**The volume per atom and Fermi velocity of crystals that contain gold**

The table lists the volume per atom and Fermi velocity of 10 crystals that contain gold. All values were calculated with PBE+D3(BJ) in GPAW.

| crystal | structure | volume per atom (Å³) | mean Fermi velocity (×10⁵ m/s) |
|---|---|---|---|
| AuBiSe2 | P3m1 | 28.775 | 3.9 |
| GaAuSe2 | P3m1 | 23.207 | 2.6 |
| AuSe | rock salt | 20.071 | 10.7 |
| Al2Au | antifluorite | 18.000 | 11.0 |
| AuSe | wurtzite | 25.095 | 4.9 |
| Zn2AgAu | Heusler | 15.347 | 14.3 |
| Mg2AgAu | Heusler | 17.201 | 12.7 |
| Cd2AgAu | Heusler | 18.375 | 14.6 |
| Cu3Au | Cu3Au type | 13.020 | 8.6 |
| AuSe | NiAs type | 20.870 | 5.3 |

- The Fermi velocity and the volume per atom tend to move in opposite directions. Where the Fermi velocity is higher, the volume per atom is mostly smaller.
- Cd2AgAu does not fit the pattern when set beside Cu3Au. Its Fermi velocity is higher (14.6 ×10⁵ m/s against 8.6 ×10⁵ m/s). Its volume per atom is larger (18.375 Å³ against 13.020 Å³).
- At the top of the range in volume per atom stands AuBiSe2, with 28.775 Å³. At the bottom stands Cu3Au, with 13.020 Å³.